We calculated the density of states near the Fermi level and formation energy of 8 crystals that contain niobium with LDA, using SIESTA 5.4.2, and the results are given below.

| crystal | structure | DOS within 0.2 eV of the Fermi level (states/eV per atom) | formation energy (eV/atom) |
|---|---|---|---|
| Ta3Nb5 | Pmmm | 1.4 | -0.0013 |
| NbZn3 | Cu3Au type | 0.3 | -0.1921 |
| NbWSi4 | C2/m | 0.3 | -0.5045 |
| TiTaNbSi6 | P2 | 0.2 | -0.6418 |
| HfNbAlC | P-3m1 | 0.3 | -0.6781 |
| ZrNbTeS3 | P3m1 | 0.7 | -1.2965 |
| Hf2NbW2N5 | Cm | 0.3 | -1.5405 |
| HfNb2VN4 | P2/m | 0.5 | -1.7817 |

Across the table, the density of states near the Fermi level gave no clear indication of the formation energy. Of all entries, the formation energy was highest for Ta3Nb5 (-0.0013 eV/atom) and lowest for HfNb2VN4 (-1.7817 eV/atom). For the crystals that contain hafnium, 3 in all, the mean formation energy came to -1.3334 eV/atom. The others averaged -0.5272 eV/atom.